## Exercise: band gap, density and volume per atom for a set of crystals of space group P3m1 that contain oxygen

The values in the table were not taken from experiment but calculated with PBE+D3 in CP2K: they gave the band gap, density and volume per atom of 8 crystals of space group P3m1 that contain oxygen. The mean atomic mass in the table was not a result of the calculations but followed directly from the formula.

```
crystal,band gap (eV),density (g/cm³),mean atomic mass (u),volume per atom (Å³)
CsLiSO,0.731,2.976,47,26.21
CuBiO2,0.884,7.451,76,16.97
LaLuO3,4.107,8.199,72,14.66
RbLiSO,0.706,2.518,35,23.16
MgZn2O3,1.133,4.559,34,12.33
LuBiO3,1.535,9.954,86,14.41
CdHgO2,0.000,8.081,86,17.72
KLiSO,0.527,1.893,24,20.63
```

- The largest volume per atom in the table belonged to CsLiSO, at 26.21 Å³, while MgZn2O3 had the smallest volume per atom, at 12.33 Å³.
- The table showed a tendency for the volume per atom to be smaller in crystals whose band gap was larger.
- Comparing CsLiSO with CdHgO2 gave a counterexample. The band gap of CsLiSO, 0.731 eV, was larger than that of CdHgO2, 0.000 eV, whereas its volume per atom, 26.21 Å³, was larger than the 17.72 Å³ found for CdHgO2.
- Another departure appeared when LaLuO3 was compared with MgZn2O3. Although LaLuO3 had a larger band gap (4.107 eV versus 1.133 eV), the volume per atom we obtained for it, 14.66 Å³, was larger than that of MgZn2O3, which was 12.33 Å³.
- With only one element exchanged for its heavier group partner at each step, the volume per atom went up every time: KLiSO 20.63 Å³, RbLiSO 23.16 Å³, CsLiSO 26.21 Å³.